## The shear modulus and density of some crystals that contain ruthenium

For 7 crystals that contain ruthenium, we worked out the shear modulus and density. The method was MACE-MPA-0, and the program was MACE. The table shows the values.

```
crystal,structure,shear modulus (GPa),density (g/cm³)
Co3PtRuSi10,Imm2,30,5.947
Ba4NbRuPb2O12,I4/mmm,57,7.206
RuO2,Pa-3,115,7.347
AlNiRu,Cmcm,58,8.001
Co2RuMo,P4/mmm,131,10.415
TiTaRu2,P4/mmm,59,11.807
CoNi2PtRu4,P4/mmm,128,12.328
```

The highest density belongs to CoNi2PtRu4, with 12.328 g/cm³. The lowest density belongs to Co3PtRuSi10, with 5.947 g/cm³. There is a trend in the table. Crystals with a higher density tend to have a higher shear modulus.

An exception is AlNiRu. Its density is higher than that of RuO2, at 8.001 g/cm³ against 7.347 g/cm³. Its shear modulus is lower, though, at 58 GPa against 115 GPa. For density, Ba4NbRuPb2O12 and RuO2 are almost equal (7.206 g/cm³ and 7.347 g/cm³). For shear modulus, they are clearly apart (57 GPa and 115 GPa).